## Films with (110) faces that contain platinum, calculated work function and density of states near the Fermi level

SIESTA 5.4.2 calculations with PBE gave the work function and density of states near the Fermi level of the 8 films with (110) faces that contain platinum set out in the table. The crystal structures had been relaxed beforehand with PBEsol.

```
crystal              crystal structure                    film  work function (eV)  DOS within 0.2 eV of the Fermi level (states/eV per atom)
FeCo2Pt(110)                      Pmmm                   6.3 Å                 4.8                                                      1.093
NiPt(110)                       P4/mmm                   5.7 Å                 5.1                                                      2.328
Ti2Ni3Pt3Si3Ge(110)                  –  7 Å, Ti at the surface                 4.1                                                      0.559
CoPt(110)                       P4/mmm                   3.8 Å                 5.0                                                      1.521
VNiPt(110)                        Pmmm                   8.5 Å                 4.8                                                      1.116
Ni6PdPt(110)                         –  8 Å, Pt at the surface                 5.2                                                      1.704
PdPt3Mo2(110)                     Pmm2                   6.7 Å                 5.0                                                      0.825
Fe2CoPt(110)                      Pmmm                   8.5 Å                 4.7                                                      0.847
```

For density of states near the Fermi level, the extremes are NiPt(110) at 2.328 states/eV per atom and Ti2Ni3Pt3Si3Ge(110) at 0.559 states/eV per atom, the former being the highest and the latter the lowest in the set. Density of states near the Fermi level and work function broadly go together here: a higher density of states near the Fermi level usually comes with a larger work function. It does not hold for FeCo2Pt(110) against PdPt3Mo2(110): density of states near the Fermi level 1.093 states/eV per atom against 0.825 states/eV per atom, but work function 4.8 eV against 5.0 eV, so the work function of FeCo2Pt(110) is smaller.